## A table of longitudinal speed of sound and shear modulus for crystals that contain aluminium

The table below collects the longitudinal speed of sound and shear modulus of 12 crystals that contain aluminium, all of them calculated with PET-OMat-S in UPET.

| crystal | longitudinal speed of sound (km/s) | shear modulus (GPa) |
|---|---|---|
| AlRu3 (Immm) | 6.30 | 114.90 |
| Sc6Al3Ga2InN12 (P-1) | 8.36 | 113.46 |
| Y2Sc2AlInN6 (Cm) | 7.26 | 104.26 |
| Al2Ru (Fddd) | 6.86 | 91.73 |
| NbAl3Ni2 (P4/mmm) | 6.67 | 81.64 |
| Nb6AlIr (Pm-3) | 5.52 | 78.04 |
| Al4Ga3As2N5 (R3m) | 5.08 | 41.80 |
| Al2GaInSb3As (Pm) | 4.21 | 26.64 |
| AlCdAsSe (R3m) | 4.37 | 26.03 |
| Al2In2Sb3As (Fmm2) | 4.05 | 24.56 |
| AlIn3Ag4Se8 (C2) | 3.49 | 14.55 |
| AlInAuAs3 (Cm) | 3.41 | 8.34 |

Comparing the longitudinal speed of sound with the shear modulus, one finds that the two mostly rise together, a higher longitudinal speed of sound going with a higher shear modulus in most of the table. The tendency does not hold everywhere. Compared with AlRu3, Y2Sc2AlInN6 has the higher longitudinal speed of sound (7.26 km/s against 6.30 km/s) but a shear modulus that is lower, 104.26 GPa against 114.90 GPa. Among the 5 crystals that contain arsenic, the shear modulus is 25.47 GPa on average, while the remaining crystals give a mean of 85.51 GPa. The highest shear modulus in the table belongs to AlRu3 and the lowest to AlInAuAs3, the two values being 114.90 GPa and 8.34 GPa.